We consider 9 crystals that contain potassium. Their band gaps were calculated at the r2SCAN level with GPAW and are listed in the table. Only the mean atomic mass is not a computed quantity here, as it is determined by the formula.

```
crystal,band gap (eV),mean atomic mass (u)
KCu2BN2 (I4/mmm),0.458,34.2
K2TaNbO6 (R3m),2.589,44.8
K4Br2O (I4/mmm),1.407,47.5
KAg2BN2 (I4/mmm),0.000,48.9
K3Cu3As2 (R-3m),1.460,57.2
KAu2BN2 (I4/mmm),0.000,78.6
KCaI3 (P4/mbm),4.306,92.0
KCaI3 (cubic perovskite),3.900,92.0
KW (CsCl type),0.000,111.5
```

Taking only the 3 crystals that contain boron, the mean band gap comes to 0.153 eV. Over all other entries it is 2.277 eV. Within this table, the mean atomic mass and the band gap show no clear relation.